The 12 crystals of space group P2/m in the table are listed with their Young's modulus, Debye temperature and Poisson's ratio. These were obtained from calculations with PET-OMAD-S in UPET. The mean atomic mass requires no calculation beyond the formula.

\begin{tabular}{lrrrr}
\hline
crystal & Young's modulus (GPa) & elastic Debye temperature (K) & Poisson's ratio & mean atomic mass (u) \\
\hline
NbWMo2 & 233 & 354.3 & 0.3397 & 117 \\
WMo3N4 & 511 & 659.0 & 0.2583 & 66 \\
CuAu3Sn2Sb2 & 64 & 175.6 & 0.3815 & 142 \\
CsRbCd8As6 & 47 & 193.8 & 0.2835 & 98 \\
YScIn2N4 & 237 & 522.5 & 0.2759 & 52 \\
Y6ScGaN8 & 250 & 572.1 & 0.2516 & 48 \\
TiNbMo2 & 135 & 317.7 & 0.3780 & 83 \\
Al2CuAg & 134 & 386.9 & 0.3006 & 56 \\
Sc2AlInN4 & 303 & 699.8 & 0.2555 & 36 \\
Li2YSbTe2Se2 & 56 & 233.8 & 0.2315 & 80 \\
Ti3TaNb2C6 & 392 & 683.1 & 0.2442 & 49 \\
Y2ScAlN4 & 272 & 655.6 & 0.2466 & 38 \\
\hline
\end{tabular}

Crystals with a higher mean atomic mass mostly have a higher Poisson's ratio as well. An exception: Li2YSbTe2Se2, with a higher mean atomic mass than Sc2AlInN4 (80 u against 36 u), has a Poisson's ratio of 0.2315, which is lower than the 0.2555 of Sc2AlInN4.